## Calculated work function, mean nearest-neighbour distance and surface energy of films with (110) faces

The table below contains 9 films with (110) faces, together with their work function, mean nearest-neighbour distance and surface energy as calculated in CP2K 2026.2 with LDA.

| crystal | crystal structure | film | work function (eV) | mean nearest-neighbour distance (Å) | surface energy (J/m²) |
|---|---|---|---|---|---|
| YMg(110) | CsCl type | 13.4 Å | 3.9 | 3.19 | 1.1 |
| MgIn(110) | P4/mmm | 9.3 Å | 4.2 | 3.14 | 0.7 |
| SnSe(110) | rock salt | 6.3 Å | 4.3 | 2.87 | 0.6 |
| TiVSi4(110) | F222 | 4.0 Å | 4.2 | 2.47 | 2.2 |
| Al2NiCu(110) | P4/mmm | 4.1 Å | 4.8 | 2.43 | 1.6 |
| AlCo(110) | CsCl type | 6.0 Å | 5.0 | 2.38 | 2.6 |
| ZrAlC2(110) | P4/mmm | 11.4 Å | 4.4 | 2.16 | 1.4 |
| MoB(110) | I4_1/amd | 6.6 Å | 5.2 | 1.98 | 3.2 |
| LaB6(110) | Pm-3m | 11.7 Å | 5.3 | 1.85 | 3.2 |

Crystals with a larger work function tend to have a smaller mean nearest-neighbour distance. One exception concerns SnSe(110) and TiVSi4(110). The work function is larger for SnSe(110) (4.3 eV) than for TiVSi4(110) (4.2 eV), while the mean nearest-neighbour distance of SnSe(110), at 2.87 Å, is larger than that of TiVSi4(110), at 2.47 Å.